We calculated the formation energy and minimum optical phonon frequency for 7 crystals that contain barium, using PBEsol in VASP, and collected the results in the table that follows.

```
crystal	structure	formation energy (eV/atom)	min. optical phonon at Γ (cm⁻¹)
BaSiBH	P3m1	-0.1959	174.3
BaTeO3	P2_1/m	-2.0312	39.9
Ba2GaSbO6	P4/mmm	-2.2923	101.5
Ba3BPO3	P6_3/mmc	-2.3397	47.1
Ba2NbInO6	Fm-3m	-2.7520	-38.7
BaTi2SnO6	Fm-3m	-2.7639	-174.1
BaSrHf2O6	Imm2	-3.5059	18.3
```

There is a tendency here: where the formation energy is higher, the minimum optical phonon frequency is usually higher too. An exception is BaTeO3: its formation energy is higher than that of Ba2GaSbO6 (-2.0312 eV/atom against -2.2923 eV/atom), yet its minimum optical phonon frequency is lower (39.9 cm⁻¹ against 101.5 cm⁻¹). Keep in mind that the table lists imaginary frequencies as negative ones. Whenever one appears, the structure is unstable in the form we gave it.